## A table of volume per atom and longitudinal speed of sound for crystals of space group Pm that contain germanium

The following table gives 17 crystals of space group Pm that contain germanium together with their volume per atom and longitudinal speed of sound, as obtained from PET-MAD-S 1.6 calculations run in UPET.

\begin{tabular}{lrr}
\hline
crystal & volume per atom (Å³) & longitudinal speed of sound (km/s) \\
\hline
Si8Ge6Sn3Pb3 & 26.109 & 4.397 \\
Si4Ge3Sn2Pb & 25.809 & 4.525 \\
Si2Ge4SnPb & 25.710 & 4.250 \\
SiGe18Pb & 23.685 & 4.386 \\
Si10GeSn & 21.409 & 6.938 \\
Zr3TaSi2Ge2 & 17.491 & 5.591 \\
Zr3TaSi3Ge & 17.189 & 5.937 \\
Zr4GeP7 & 17.101 & 6.485 \\
Si2Ge9C5 & 16.443 & 5.014 \\
Pd3PtGe4 & 16.261 & 4.308 \\
TiW3Ge8 & 15.831 & 5.291 \\
TiWMo2Ge8 & 15.800 & 5.653 \\
Ta2W2Si5Ge3 & 14.457 & 5.860 \\
HfSi2Ge2SnN8 & 13.036 & 6.413 \\
Ge5SnN8 & 13.010 & 6.772 \\
Si3GeSn2N8 & 12.475 & 7.233 \\
Si3Ge2SnN8 & 11.882 & 7.925 \\
\hline
\end{tabular}

At one end of the range is Si8Ge6Sn3Pb3, whose volume per atom is largest in the table at 26.109 Å³, and at the other end is Si3Ge2SnN8, whose volume per atom is smallest, at 11.882 Å³. A larger volume per atom and a lower longitudinal speed of sound tend to go together in these crystals, even if not every crystal fits the pattern.

One exception is worth pointing out: Si10GeSn has a larger volume per atom than TiW3Ge8 (21.409 Å³ against 15.831 Å³), but its longitudinal speed of sound is higher, 6.938 km/s compared with 5.291 km/s. Another exception is found with Zr3TaSi2Ge2 and Pd3PtGe4. Zr3TaSi2Ge2 has the larger volume per atom of the two (17.491 Å³ against 16.261 Å³), yet its longitudinal speed of sound is higher than that of Pd3PtGe4 (5.591 km/s against 4.308 km/s). Averaged over the 4 crystals that contain lead, the volume per atom is 25.328 Å³. For the remaining crystals the average is 15.568 Å³.